This table covers 9 crystals of four elements. Listed are longitudinal speed of sound and Debye temperature, calculated at the PET-MAD-S 1.6 level with UPET 0.3.1.

| crystal | structure | longitudinal speed of sound (km/s) | elastic Debye temperature (K) |
|---|---|---|---|
| ZrTaNb2N4 | P-6m2 | 7.02 | 633.7 |
| Ti3Al2Mo3C4 | P-3m1 | 7.15 | 603.6 |
| ZnCdC2N4 | R-3m | 5.70 | 379.5 |
| YScAg2S4 | Cmm2 | 4.95 | 329.2 |
| Li4Zn4Sb3P | P-43m | 4.40 | 325.6 |
| Ba2ZnAsN | P2_1/m | 3.84 | 241.9 |
| Al2GaInSb4 | P-4m2 | 4.06 | 237.9 |
| TaCu3As2I2 | Cmm2 | 2.89 | 191.2 |
| BaCdBiF | P4/nmm | 2.81 | 168.5 |

At the top of the Debye temperature range is ZrTaNb2N4 with 633.7 K. At the bottom is BaCdBiF with 168.5 K. Longitudinal speed of sound and Debye temperature tend to rise together: where longitudinal speed of sound is higher, Debye temperature is usually higher. Ti3Al2Mo3C4 and ZrTaNb2N4 do not fit this pattern. Longitudinal speed of sound is higher for Ti3Al2Mo3C4 (7.15 km/s against 7.02 km/s), while its Debye temperature is lower (603.6 K against 633.7 K).